### Point defects in crystals that contain magnesium: computed defect formation energy and maximum shift of a host atom

The table below covers 13 point defects in crystals that contain magnesium. Its columns give the defect formation energy and maximum shift of a host atom. None of these values was measured. They come from r2SCAN calculations in VASP 6.6.1.

```
crystal     crystal structure                                               defect  defect formation energy (eV)  max. shift of a host atom (Å)
MgCu4Sn                 F-43m                  Mg-on-Sn antisite, cell of 24 atoms                           0.1                          0.038
Mg                        hcp                     N interstitial, cell of 37 atoms                          −1.5                          0.098
MgSnN2                    R3m  N vacancy (next to 1 Mg and 3 Sn), cell of 27 atoms                           2.1                          0.121
Mg4PbAs2P2             P4/mmm                     F interstitial, cell of 37 atoms                          −2.7                          0.124
SrMg2Bi2                P-3m1                  Mg-on-Sr antisite, cell of 30 atoms                           2.6                          0.133
MgCuP                    Pnma                         Cu vacancy, cell of 23 atoms                           0.3                          0.142
Mg2AlIN2                I-4m2                  Mg-on-Al antisite, cell of 30 atoms                           1.0                          0.184
MgZn2Cd3O6               P3m1                  Cd-on-Mg antisite, cell of 48 atoms                           3.3                          0.198
MgGeCS                   Pmm2                          S vacancy, cell of 31 atoms                           2.9                          0.224
MgHfB4                   Pmmm            B vacancy (site 1 of 2), cell of 23 atoms                           2.9                          0.244
MgZn4CdO6                P3m1           Zn vacancy (site 3 of 4), cell of 35 atoms                           5.8                          0.353
MgZnTe2                   R3m    Te-on-Zn antisite (site 2 of 2), cell of 32 atoms                           2.8                          0.372
Mg5ZnCdSe7               Imm2           Se vacancy (site 2 of 7), cell of 27 atoms                           3.1                          1.129
```

- The defect formation energy spans a range from −2.7 eV for the F interstitial in Mg4PbAs2P2 to 5.8 eV for the Zn vacancy in MgZn4CdO6.
- Compare the defect formation energy with the maximum shift of a host atom. On the whole, a higher defect formation energy comes with a larger maximum shift of a host atom.
- Take the Cd-on-Mg antisite in MgZn2Cd3O6 and the Te-on-Zn antisite in MgZnTe2. The defect formation energy of the Cd-on-Mg antisite in MgZn2Cd3O6 is higher, 3.3 eV against 2.8 eV. But its maximum shift of a host atom is smaller, 0.198 Å against 0.372 Å.
- The Mg-on-Sn antisite in MgCu4Sn against the F interstitial in Mg4PbAs2P2 breaks the tendency too. The defect formation energy is 0.1 eV for the Mg-on-Sn antisite in MgCu4Sn and −2.7 eV for the F interstitial in Mg4PbAs2P2, so the Mg-on-Sn antisite in MgCu4Sn has the higher defect formation energy. Even so, the Mg-on-Sn antisite in MgCu4Sn has the smaller maximum shift of a host atom, with 0.038 Å against 0.124 Å.
- Among the crystals that contain cadmium, 3 in all, the mean defect formation energy is 4.1 eV. Among the others it is 1.1 eV.

All defects here are neutral, and their energies refer to atoms exchanged with the pure elements.